The table below lists the density of states near the Fermi level and change in volume per atom of 10 point defects in crystals that contain aluminium, all calculated with r2SCAN in the unnamed plane-wave code.

```
crystal     crystal structure                                                              defect  DOS within 0.4 eV of the Fermi level (states/eV per atom)  change in volume (%)
Al3CuPt                  P3m1  Fe-doped, +2% biaxial strain in the (0001) plane, cell of 45 atoms                                                        0.2                  -0.4
MnAl2FeRh4             P4/mmm                                          Ag-doped, cell of 32 atoms                                                        0.3                   1.0
AlCu3                  P2_1/m                                                              25% Zn                                                        0.3                  -0.6
Ti4AlRu5               P4/mmm                                                            12.5% Hf                                                        0.3                   1.8
Al5Ni2Cu3                  Cm                                                              25% Co                                                        0.3                  -0.1
Al2Cu                  I4/mcm                                                              25% Ti                                                        0.4                   6.5
Ti2AlN               P6_3/mmc                                          Sn-doped, cell of 32 atoms                                                        0.4                   2.0
AlNi                CsCl type                                                            3.12% Ga                                                        0.5                   0.1
TiAl                     C2/m                                           V-doped, cell of 36 atoms                                                        0.6                  -0.7
AlRu                CsCl type                                                            6.25% Sb                                                        0.7                   1.5
```

Knowing the density of states near the Fermi level of a crystal here tells you little about its change in volume per atom. The 4 crystals that contain copper have a mean density of states near the Fermi level of 0.3 states/eV per atom. The others average 0.5 states/eV per atom.